## Young's modulus, elastic constant C12 and Poisson's ratio, calculated for crystals of three elements

Below are 9 crystals of three elements with their Young's modulus, elastic constant C12 and Poisson's ratio. All values were calculated with PBEsol using GPAW.

\begin{tabular}{lrrrr}
\hline
crystal & structure & Young's modulus (GPa) & C12 (GPa) & Poisson's ratio \\
\hline
LiScS2 & R-3m & 100 & 34.9 & 0.23 \\
CaMg2Bi2 & P-3m1 & 60 & 26.6 & 0.24 \\
Ca2AsCl & R-3m & 52 & 24.9 & 0.26 \\
HfNiGe & half-Heusler & 228 & 101.7 & 0.26 \\
CaAg2S2 & P-3m1 & 79 & 55.4 & 0.31 \\
ZrMo3N4 & P-6m2 & 361 & 229.0 & 0.32 \\
HfSO & P2\_13 & 161 & 114.4 & 0.33 \\
Mg2CdCu & Heusler & 64 & 59.3 & 0.33 \\
Cd2AgAu & Heusler & 53 & 109.5 & 0.42 \\
\hline
\end{tabular}

The elastic constant C12 of ZrMo3N4 is the highest in the table, at 229.0 GPa, and that of Ca2AsCl the lowest, at 24.9 GPa. On the whole, the Poisson's ratio rises with the elastic constant C12. LiScS2 and Ca2AsCl run against this: LiScS2 has the higher elastic constant C12 (34.9 GPa against 24.9 GPa), yet its Poisson's ratio is lower, 0.23 against 0.26. Splitting the table, the 3 crystals that contain calcium give a mean elastic constant C12 of 35.6 GPa, and the rest give 108.1 GPa.